For each of 16 films that contain gallium, the band gap and mean nearest-neighbour distance were calculated using PBE as implemented in VASP 6.6.1, and the results are collected in the following table.

```
crystal            crystal structure                     film  band gap (eV)  mean nearest-neighbour distance (Å)
SrZrGaSb(010)                   Amm2                    6.3 Å           0.00                               2.8140
GaAu(001)                          –  10 Å, Ga at the surface           0.00                               2.6591
Al2Ga(001)                    I4/mmm                   11.7 Å           0.00                               2.8808
Ti5Al9Ga6(100)                     –  10 Å, Ga at the surface           0.00                               2.7203
GaMoSi(0001)                  P3_212                   13.2 Å           0.00                               2.5752
GaInN2(11-20)                   R-3m                    6.3 Å           0.00                               2.0255
DyGa2(11-20)                  P6/mmm                    4.3 Å           0.00                               2.7447
GaIn2Sb3(100)                  I-4m2                    4.6 Å           0.75                               2.7507
Ga2PN(11-20)                       –    8 Å, N at the surface           0.83                               2.0406
Ga2In3As5(100)                 I-4m2                    4.3 Å           1.07                               2.5335
AlGa2Sb3(11-20)                 P3m1                    4.4 Å           1.08                               2.6452
GaAlP2(010)                   Pmc2_1                    6.7 Å           1.61                               2.3166
AlGa2InAs4(11-20)                R3m                    4.1 Å           1.69                               2.4548
Ga3InO6(100)                       –  12 Å, In at the surface           2.00                               1.9003
GaAlN2(010)                       Cm                    7.9 Å           2.07                               1.8713
AlGaAsN(11-20)                  P3m1                    3.6 Å           2.16                               1.9734
```

A similar mean nearest-neighbour distance does not imply a similar band gap: GaAu(001) and AlGa2Sb3(11-20) have a mean nearest-neighbour distance of 2.6591 Å and 2.6452 Å respectively, whereas their band gaps are 0.00 eV and 1.08 eV. The mean nearest-neighbour distance and the band gap are inversely correlated in this set: a larger mean nearest-neighbour distance is mostly accompanied by a smaller band gap. AlGa2Sb3(11-20) and GaInN2(11-20) provide a counterexample. The mean nearest-neighbour distance of AlGa2Sb3(11-20) is larger (2.6452 Å against 2.0255 Å), but the band gap of AlGa2Sb3(11-20) is larger (1.08 eV against 0.00 eV). Taking the 3 entries that contain arsenic separately, we obtain a mean band gap of 1.64 eV, against 0.64 eV for the rest of the table.